# Crystals of space group P2_1/c that contain oxygen compared by band gap and mean nearest-neighbour distance

Using the unnamed code and r2SCAN+rVV10, I worked out the band gap and mean nearest-neighbour distance of 8 crystals of space group P2_1/c that contain oxygen. The results are gathered in the table. The mean atomic mass in the table follows from the formula alone, not from any calculation.

```
crystal    band gap (eV)  mean nearest-neighbour distance (Å)  mean atomic mass (u)
HfO2                4.59                               2.0722                  70.2
Sb2O5               1.09                               1.9370                  46.2
ZrO2                4.16                               2.0876                  41.1
Y2Si2O7             5.56                               1.7384                  31.5
ScAl2InO6           2.83                               1.8341                  31.0
TiO2                2.65                               1.9080                  26.6
PdN2O6              1.85                               1.3280                  25.6
MgSiO3              5.62                               1.6905                  20.1
```

Of all the crystals in the table, ZrO2 has the largest mean nearest-neighbour distance, 2.0876 Å. The smallest mean nearest-neighbour distance, 1.3280 Å, belongs to PdN2O6. Crystals with a larger mean nearest-neighbour distance mostly turn out to have a higher mean atomic mass as well. The tendency does not hold for TiO2 compared with Y2Si2O7. Although the mean nearest-neighbour distance of TiO2 is larger (1.9080 Å against 1.7384 Å), its mean atomic mass, 26.6 u, is lower than the 31.5 u of Y2Si2O7. Consider TiO2 1.9080 Å, ZrO2 2.0876 Å, HfO2 2.0722 Å. Each step swaps one element for the next one down its group, yet the mean nearest-neighbour distance does not move the same way at every step. With a mean nearest-neighbour distance of 2.0722 Å for HfO2 and 2.0876 Å for ZrO2, the two are nearly alike in that respect. Their mean atomic masses, 70.2 u and 41.1 u, are not.